**Crystals of space group P3m1 that contain sulfur compared by density and band gap**

This table holds density and band gap for 13 crystals of space group P3m1 that contain sulfur. The values come from PBE calculations in the unnamed code. Measured volumes are usually slightly smaller than those from PBE, so the densities here are likely slightly low.

```
crystal    density (g/cm³)  band gap (eV)
Hf3SnS4              6.424           0.00
Cd7S                 6.871           0.00
ZnCdTeS4             4.505           0.00
GaBi2Sb3S            6.887           0.00
Bi3Te2S              6.141           0.00
Ga2TeS5              3.537           0.78
CdS                  4.608           1.07
ZnCd5S6              4.533           1.11
Hf3SnS8              4.686           1.21
Ga2PtS4              4.424           1.55
BeCd2S3              4.151           1.55
ZnS                  4.011           2.04
BaS                  4.285           2.10
```

Crystals with a higher density mostly have a smaller band gap. One exception: Ga2PtS4 has a higher density than Ga2TeS5 (4.424 g/cm³ against 3.537 g/cm³), while its band gap is larger (1.55 eV against 0.78 eV). Averaged over the 3 crystals that contain tellurium, the band gap is 0.26 eV. The remaining crystals average 1.06 eV. ZnCdTeS4 (4.505 g/cm³) and ZnCd5S6 (4.533 g/cm³) nearly match in density. In band gap they differ clearly, 0.00 eV against 1.11 eV.